### Films that contain tin: electron affinity, ionisation energy and minimum direct gap

Below are 9 films that contain tin with their electron affinity, ionisation energy and minimum direct gap, all computed at the HSE06 level using VASP. The structures had been relaxed beforehand with LDA.

| crystal | crystal structure | film | electron affinity (eV) | ionisation energy (eV) | minimum direct gap (eV) |
|---|---|---|---|---|---|
| Hf3Sn2O10(100) | – | 9 Å, Sn at the surface | 4.484 | 6.38 | 2.2 |
| BaSnPbO4(001) | – | 13 Å, Pb at the surface | 2.379 | 5.92 | 4.0 |
| Ge2Sn2Br(0001) | – | 14 Å, H-capped, Br at the surface | 5.463 | 5.73 | 0.3 |
| BaSrSnO4(001) | – | 13 Å, Sr at the surface | 1.389 | 5.61 | 4.2 |
| Si2Ge2SnC(11-20) | P3m1 | 3.8 Å | 4.082 | 5.28 | 1.4 |
| SiSn(100) | Pmma | 8.3 Å, H-capped | 3.163 | 4.88 | 1.7 |
| Ge2SnTe2Se(11-20) | P3m1 | 8.3 Å | 3.925 | 4.86 | 1.0 |
| Ba2SnO4(001) | – | 13 Å, Ba at the surface | 1.069 | 4.76 | 3.8 |
| Sn2Pb3S5(001) | – | 15 Å, Sn at the surface | 3.717 | 4.66 | 0.9 |

On the whole, entries whose minimum direct gap is larger show a smaller electron affinity. Hf3Sn2O10(100) runs against this trend: its minimum direct gap is larger than that of Sn2Pb3S5(001) (2.2 eV against 0.9 eV), yet its electron affinity, at 4.484 eV, is larger than the 3.717 eV of Sn2Pb3S5(001).